Each row of the table is one of 13 crystals that contain phosphorus, and the columns give the formation energy, mean nearest-neighbour distance and band gap. These values were obtained by calculation with r2SCAN in VASP.

```
crystal    structure  formation energy (eV/atom)  mean nearest-neighbour distance (Å)  band gap (eV)
CdPbAsP   I2_12_12_1                      -0.024                                2.615          0.000
ZnPbP2         P-4m2                      -0.078                                2.442          0.000
CdSnAsP   I2_12_12_1                      -0.182                                2.568          0.351
In2AsP          Ima2                      -0.376                                2.582          0.505
In4As3P         Amm2                      -0.383                                2.604          0.275
Ga2InP3           Cm                      -0.447                                2.386          1.534
Mg3AsP          Cmme                      -0.622                                2.606          0.862
AlGaPN            Cm                      -0.683                                2.054          0.427
TaWMoP3           Cm                      -0.689                                2.461          0.000
Al5P4N          Imm2                      -0.789                                2.184          0.889
Cs2SnPCl       P-6m2                      -0.863                                3.139          0.000
TaNbAsP           Pm                      -0.883                                2.551          0.000
Y4P2Te3        P-6m2                      -1.082                                2.979          0.000
```

Plotting band gap against formation energy for these crystals would give no clear trend. For formation energy, the table runs from -1.082 eV/atom for Y4P2Te3 up to -0.024 eV/atom for CdPbAsP.